# Work function and density of states near the Fermi level for films with (0001) faces

The table lists the work function and density of states near the Fermi level of 10 films with (0001) faces, calculated with r2SCAN in VASP. Structures: relaxed with PBE before these calculations.

| crystal | crystal structure | film | work function (eV) | DOS within 0.2 eV of the Fermi level (states/eV per atom) |
|---|---|---|---|---|
| Lu(0001) | hcp | 10.9 Å | 3.4 | 2.280 |
| Ru(0001) | – | 9 Å, Ru at the surface | 5.0 | 1.218 |
| Ir(0001) | hcp | 11.1 Å | 5.6 | 1.089 |
| Mn3Sn(0001) | P6_3/mmc | 4.3 Å | 4.2 | 0.795 |
| In(0001) | – | 14 Å, In at the surface | 4.0 | 0.545 |
| Li3Al2(0001) | R-3m | 9.4 Å | 4.2 | 0.406 |
| Ag3As(0001) | P6_3/mmc | 9.6 Å | 4.6 | 0.399 |
| LiZn3(0001) | P6_3/mmc | 4.4 Å | 3.8 | 0.394 |
| Ag(0001) | R-3m | 21.8 Å | 4.4 | 0.288 |
| Al3Pd2(0001) | P-3m1 | 15.7 Å | 4.4 | 0.215 |

Across these crystals, the density of states near the Fermi level does not follow the work function in any clear way. For Lu(0001) the density of states near the Fermi level is 2.280 states/eV per atom, the highest density of states near the Fermi level listed. For Al3Pd2(0001) it is 0.215 states/eV per atom, the lowest density of states near the Fermi level listed.